# Crystals of space group P-1: density and mean nearest-neighbour distance

The entries in the table are the density and mean nearest-neighbour distance of 9 crystals of space group P-1, computed with MACE-MPA-0+D3(BJ) in MACE. The mean atomic mass is simply obtained from the formula, whereas the other values come from the calculations.

```
crystal     density (g/cm³)  mean nearest-neighbour distance (Å)  mean atomic mass (u)
CsSb2Se4               5.37                                 2.73                  98.9
HgSbS3                 5.52                                 2.39                  83.7
LiMnO2                 4.08                                 2.00                  23.5
In8SiGeO16             6.09                                 1.98                  49.0
Te3SeO12               5.85                                 1.89                  40.9
In2Ge4O11              4.12                                 1.80                  40.9
Ga2Ge4O11              4.01                                 1.76                  35.6
Al2Ge4O11              3.63                                 1.75                  30.6
As3H5O10               3.35                                 1.32                  21.7
```

The largest mean nearest-neighbour distance in the table belongs to CsSb2Se4 (2.73 Å), the smallest to As3H5O10 (1.32 Å). Crystals with a larger mean nearest-neighbour distance tend to have a higher mean atomic mass as well, although the trend is not without exceptions. An exception is found in LiMnO2 and In2Ge4O11, where the crystal with the larger mean nearest-neighbour distance, LiMnO2 (2.00 Å against 1.80 Å), has the lower mean atomic mass, 23.5 u against 40.9 u. The series Al2Ge4O11 1.75 Å, Ga2Ge4O11 1.76 Å, In2Ge4O11 1.80 Å replaces a single element by the next one down its group, and each step raises the mean nearest-neighbour distance.